A comparison of distance to the site's neighbours, maximum atomic spin moment, substitution energy and change in volume per atom across mercury-doped crystals

This table summarizes calculated values of distance to the site's neighbours, maximum atomic spin moment, substitution energy and change in volume per atom for 6 mercury-doped crystals. Each value comes from r2SCAN, as implemented in VASP.

| crystal | crystal structure | defect | mean distance to neighbours (Å) | max. spin moment of an atom (μB) | substitution energy (eV) | change in volume (%) |
|---|---|---|---|---|---|---|
| NaInSe2 | R-3m | Hg-doped, cell of 28 atoms | 2.84 | 0.1 | 2.436 | 0.317 |
| YAlN2 | R-3m | Hg-doped, cell of 28 atoms | 2.41 | 0.1 | 6.489 | −0.612 |
| InAgO2 | R-3m | Hg-doped, cell of 28 atoms | 2.35 | 0.1 | 4.817 | 1.304 |
| AlIn3O6 | R3 | Hg-doped, cell of 40 atoms | 2.33 | 0.1 | 5.176 | 0.750 |
| AlIn2N3 | P3m1 | Hg-doped, cell of 24 atoms | 2.31 | 0.4 | 5.745 | 3.801 |
| BN | zinc blende | Hg-doped, cell of 54 atoms | 1.97 | 0.2 | 15.264 | 5.778 |

The largest change in volume per atom in the table belongs to Hg-doped BN (5.778 %), and the smallest to Hg-doped YAlN2 (−0.612 %). In most cases, a crystal with a larger distance to the site's neighbours than another has a smaller change in volume per atom. An example of an exception is provided by Hg-doped NaInSe2 and Hg-doped YAlN2. The distance to the site's neighbours is larger for Hg-doped NaInSe2 (2.84 Å) than for Hg-doped YAlN2 (2.41 Å), but the change in volume per atom is larger for Hg-doped NaInSe2, at 0.317 % against −0.612 %. Although the distance to the site's neighbours of Hg-doped AlIn3O6 (2.33 Å) is close to that of Hg-doped AlIn2N3 (2.31 Å), the change in volume per atom is quite different: 0.750 % for Hg-doped AlIn3O6 against 3.801 % for Hg-doped AlIn2N3.

These energies describe neutral defects and are referred to the pure elements as the source and sink of atoms.